The band gap, ionisation energy and electron affinity in this table were calculated for 15 films with (100) faces that contain oxygen with PBE. The calculations were run in GPAW.

| crystal | crystal structure | film | band gap (eV) | ionisation energy (eV) | electron affinity (eV) |
|---|---|---|---|---|---|
| WO3(100) | P4/ncc | 5.3 Å | 2.543 | 8.3 | 5.715 |
| TiSiO4(100) | Cmmm | 15.7 Å | 0.944 | 7.5 | 6.554 |
| SnSiO4(100) | P-42_1m | 9.1 Å | 1.868 | 7.4 | 5.516 |
| ZrHfO4(100) | Cmmm | 6.9 Å | 3.937 | 7.3 | 3.378 |
| ZrSiO4(100) | I-4m2 | 3.8 Å | 3.690 | 7.3 | 3.601 |
| ZrTiO4(100) | I-4m2 | 7.8 Å | 2.968 | 6.8 | 3.833 |
| YTaO4(100) | I-4m2 | 8.0 Å | 3.570 | 6.6 | 2.999 |
| Hf2SO3(100) | – | 10 Å, S at the surface | 1.522 | 6.6 | 5.040 |
| ZrO2(100) | I4_1/amd | 6.0 Å | 3.564 | 6.5 | 2.925 |
| ScGaO3(100) | Pnma | 10.8 Å | 2.525 | 6.4 | 3.874 |
| MgO(100) | P4_2/mnm | 5.6 Å | 3.837 | 5.7 | 1.897 |
| HfO2(100) | P4_2/nmc | 14.4 Å | 3.735 | 5.7 | 1.997 |
| VPO4(100) | I-4 | 5.2 Å | 0.790 | 5.7 | 4.886 |
| NaCuO2(100) | C2/m | 11.5 Å | 0.373 | 5.5 | 5.134 |
| MgZnO2(100) | C2/m | 12.9 Å | 2.206 | 5.2 | 3.014 |

TiSiO4(100) shows the largest electron affinity in the table (6.554 eV), while the smallest belongs to MgO(100) (1.897 eV). As a rule, though with some exceptions, the crystals with the larger band gaps have the smaller electron affinities. Not every pair follows the pattern. For WO3(100) and VPO4(100), the band gaps are 2.543 eV and 0.790 eV, so WO3(100) has the larger band gap, yet the electron affinities are 5.715 eV and 4.886 eV, and the electron affinity of WO3(100) is the larger one. Among the 3 crystals that contain silicon, the electron affinity averages 5.224 eV, while the others average 3.724 eV.